### Table of formation energy, volume per atom and effective electron mass for crystals that contain niobium

The table below gives the formation energy, volume per atom and effective electron mass of 7 crystals that contain niobium, calculated with PBEsol in Quantum ESPRESSO. The mean atomic mass requires no calculation, being determined by the formula.

| crystal | structure | mean atomic mass (u) | formation energy (eV/atom) | volume per atom (Å³) | electron mass (mₑ) |
|---|---|---|---|---|---|
| ScNbO4 | Pc | 33.6 | -3.170 | 10.7 | 1.6 |
| Li2TaNbO6 | P4/m | 38.4 | -2.617 | 11.3 | 0.4 |
| YScNb2O8 | P2 | 37.3 | -3.200 | 11.6 | 2.1 |
| KLiTaNbO6 | F-43m | 41.6 | -2.614 | 12.3 | 0.4 |
| K2TaNbO6 | Cm | 44.8 | -2.684 | 12.7 | 0.5 |
| NbAg3O4 | C2/c | 60.1 | -1.158 | 14.9 | 1.9 |
| TaNbVSbO10 | Pm | 43.3 | -2.184 | 15.4 | 1.5 |

There is a general tendency for a higher mean atomic mass to be accompanied by a larger volume per atom. Compare Li2TaNbO6 with YScNb2O8: the mean atomic mass is 38.4 u for Li2TaNbO6 and 37.3 u for YScNb2O8, so higher for Li2TaNbO6, whereas the volume per atom of Li2TaNbO6, 11.3 Å³, is smaller than that of YScNb2O8, 11.6 Å³. Of the crystals listed, TaNbVSbO10 has the largest volume per atom (15.4 Å³) and ScNbO4 the smallest volume per atom (10.7 Å³).